For 12 crystals of two elements we calculated the mean nearest-neighbour distance and density with HSEsol, using VASP 6.6.1, and the results are collected in the table below.

| crystal | structure | mean nearest-neighbour distance (Å) | density (g/cm³) |
|---|---|---|---|
| NbAl3 | I4/mmm | 2.69 | 4.67 |
| PdTe | NiAs type | 2.77 | 9.38 |
| Al3W | I4/mmm | 2.68 | 7.49 |
| AlTe | rock salt | 2.88 | 5.36 |
| InN | zinc blende | 2.14 | 7.07 |
| Cu3Sn | Fm-3m | 2.62 | 9.23 |
| NbPt | Pmma | 2.74 | 15.25 |
| CdSe | rock salt | 2.81 | 7.16 |
| Al2Ru | Fddd | 2.55 | 6.40 |
| TiAl3 | I4/mmm | 2.68 | 3.48 |
| CoSi2 | fluorite | 2.28 | 5.24 |
| TaAl3 | I4/mmm | 2.69 | 7.07 |

Of all the crystals listed, AlTe has the largest mean nearest-neighbour distance (2.88 Å) and InN the smallest (2.14 Å). Across this set, knowing the mean nearest-neighbour distance of a crystal says little about its density.